**Crystals of space group I-42m and their band gaps**

Below, the table shows the band gaps of 8 crystals of space group I-42m, as we calculate them with HSE06@PBE in GPAW. For the geometry, we rely on a prior relaxation with LDA. We obtain the mean atomic mass from the formula, not from the calculations.

<table>
<tr><th>crystal</th><th>band gap (eV)</th><th>mean atomic mass (u)</th></tr>
<tr><td>AlGa3Sb4</td><td>1.0</td><td>90</td></tr>
<tr><td>AlGa6InAs8</td><td>1.4</td><td>72</td></tr>
<tr><td>NaAg2SbS4</td><td>1.6</td><td>61</td></tr>
<tr><td>NaNbAg2S4</td><td>2.0</td><td>57</td></tr>
<tr><td>Be2SiSnN4</td><td>4.2</td><td>28</td></tr>
<tr><td>LaLuAl2O6</td><td>5.6</td><td>46</td></tr>
<tr><td>LuYAl2O6</td><td>5.7</td><td>41</td></tr>
<tr><td>Rb3TaO8</td><td>5.8</td><td>47</td></tr>
</table>

Of all the crystals here, Rb3TaO8 shows the largest band gap, at 5.8 eV, while AlGa3Sb4 shows the smallest band gap, at 1.0 eV. The mean atomic mass and the band gap mostly move in opposite directions: a higher mean atomic mass usually comes with a smaller band gap. Compared with Be2SiSnN4, Rb3TaO8 goes against the trend. It has a higher mean atomic mass, 47 u instead of 28 u, and still its band gap of 5.8 eV is larger than the 4.2 eV of Be2SiSnN4. The mean band gap is 5.7 eV for the 3 crystals that contain oxygen, compared with 2.0 eV for the rest of the table.